# The mean nearest-neighbour distance, electron affinity and band gap of films that contain magnesium from calculation

Using VASP and PBE, we determined the mean nearest-neighbour distance, electron affinity and band gap of 17 films that contain magnesium. The table summarizes these results.

```
crystal,crystal structure,film,mean nearest-neighbour distance (Å),electron affinity (eV),band gap (eV)
MgTe2(111),Pa-3,12.3 Å,2.8274,4.85,0.7
Mg2CdHgTe4(010),Cm,11.7 Å,2.7977,3.99,1.5
MgCdTe2(11-20),P3m1,11.4 Å,2.7928,3.74,1.8
Mg5Te3Se2(100),C2/m,13.7 Å,2.7392,3.98,1.2
MgZnCd2Te4(010),Cm,4.6 Å,2.6934,3.33,2.2
Mg2TeS(010),Cm,10.8 Å,2.5161,3.30,2.3
MgCdS2(11-20),R-3m,7.6 Å,2.4927,4.35,0.9
Mg3Zn3Se5S(010),Cm,12.3 Å,2.4530,3.87,2.1
Mg2SeS(11-20),R3m,8.3 Å,2.4388,3.34,2.9
MgZnO2(100),C2/m,6.4 Å,2.1218,3.12,2.1
Mg3SeO2(11-20),P-3m1,6.6 Å,2.0865,3.72,0.7
MgHf2O5(010),Cmcm,10.4 Å,1.9848,3.54,3.6
MgF2(001),rutile,10.8 Å,1.9529,1.86,6.0
Mg5ZnO6(10-10),P31m,9.9 Å,1.9495,2.82,2.7
MgTaNbO6(100),P4_2nm,7.2 Å,1.9186,5.14,2.8
MgGeO3(001),C2/m,17.8 Å,1.8730,4.70,2.5
BaMgC2O6(11-20),R-3m,7.6 Å,1.5061,2.57,3.8
```

Across the table, the band gap mostly decreased where the mean nearest-neighbour distance increased. The tendency did not hold for MgZnCd2Te4(010) compared with Mg3SeO2(11-20): with a larger mean nearest-neighbour distance (2.6934 Å against 2.0865 Å), MgZnCd2Te4(010) had a larger band gap, 2.2 eV against 0.7 eV.